Calculations with LDA in SIESTA have given us the formation energy, lattice parameter a and density of 12 crystals of space group P4/mmm that contain antimony, which are set out in the table below. The mean atomic mass depends only on the formula, so it is not an outcome of the calculations.

| crystal | formation energy (eV/atom) | mean atomic mass (u) | a (Å) | density (g/cm³) |
|---|---|---|---|---|
| Tl2BiSb | 0.0257 | 185 | 4.684 | 10.6 |
| SrHfBi2Sb4 | -0.2626 | 146 | 5.164 | 9.0 |
| InTlSb2 | 0.0706 | 141 | 4.011 | 8.5 |
| SrHfBiSb5 | -0.2519 | 135 | 5.124 | 8.5 |
| GaInSb2 | 0.0374 | 107 | 4.143 | 7.0 |
| K2TaSbO6 | -2.4714 | 48 | 3.965 | 6.4 |
| ZrZn4Sb2P2 | -0.1244 | 73 | 3.998 | 5.9 |
| MgZn3Sb2S | 0.1315 | 71 | 5.521 | 5.1 |
| CaMg2SbN | -1.0619 | 45 | 4.347 | 4.2 |
| Ca2MgSbN | -1.2874 | 48 | 4.790 | 4.1 |
| SbHF2 | -1.4197 | 40 | 4.349 | 3.5 |
| Li3Sb | -0.5088 | 36 | 4.103 | 3.4 |

As the density becomes higher, the mean atomic mass generally becomes higher as well, though a few crystals may depart from this pattern. Against this trend, K2TaSbO6 combines a higher density than MgZn3Sb2S (6.4 g/cm³ versus 5.1 g/cm³) with a mean atomic mass that is lower (48 u versus 71 u). That MgZn3Sb2S is less dense than K2TaSbO6 even though its atoms are heavier follows from the volume per atom, 22.954 Å³ for MgZn3Sb2S against 12.414 Å³ for K2TaSbO6. With density given by mass over volume per atom, the larger volume of MgZn3Sb2S settles the comparison.